Calculations with PBEsol in the unnamed plane-wave code give the c-axis Drude plasma energy, product of resistivity and mean free path and basal-plane phonon-limited resistivity at 300 K listed below for 10 crystals that contain rhodium.

| crystal | structure | c-axis Drude plasma energy (eV) | resistivity × mean free path (×10⁻¹⁶ Ω m²) | basal-plane phonon-limited resistivity at 300 K (μΩ cm) |
|---|---|---|---|---|
| CaRh2P2 | I4/mmm | 3.9 | 20.080 | 85.3 |
| LaRhSi3 | I4mm | 3.8 | 16.962 | 26.9 |
| SrRh2P2 | I4/mmm | 4.4 | 13.920 | 31.7 |
| BaRh2P2 | I4/mmm | 4.0 | 13.619 | 30.1 |
| Hf2Al3Rh | R-3m | 4.5 | 13.408 | 47.6 |
| Al3NiRh2 | P4/mmm | 4.7 | 12.087 | 9.5 |
| LaGa3Rh | I4mm | 3.9 | 11.530 | 28.9 |
| RhRu | P3m1 | 6.3 | 4.985 | 8.1 |
| PtRh | P4/nmm | 6.8 | 4.332 | 7.0 |
| PtRh3 | I4/mmm | 8.6 | 3.531 | 5.5 |

The basal-plane phonon-limited resistivity at 300 K is highest for CaRh2P2, at 85.3 μΩ cm, and lowest for PtRh3, at 5.5 μΩ cm. As a general tendency, the product of resistivity and mean free path is larger where the basal-plane phonon-limited resistivity at 300 K is higher. The tendency does not hold for every pair. For Hf2Al3Rh, the basal-plane phonon-limited resistivity at 300 K is higher than for LaRhSi3 (47.6 μΩ cm and 26.9 μΩ cm), but the product of resistivity and mean free path is smaller (13.408 ×10⁻¹⁶ Ω m² and 16.962 ×10⁻¹⁶ Ω m²). For the 3 crystals that contain phosphorus, the basal-plane phonon-limited resistivity at 300 K averages 49.0 μΩ cm. The other crystals average 19.1 μΩ cm. The series CaRh2P2 85.3 μΩ cm, SrRh2P2 31.7 μΩ cm, BaRh2P2 30.1 μΩ cm exchanges one element for the next heavier member of its group. At each step, the basal-plane phonon-limited resistivity at 300 K becomes smaller.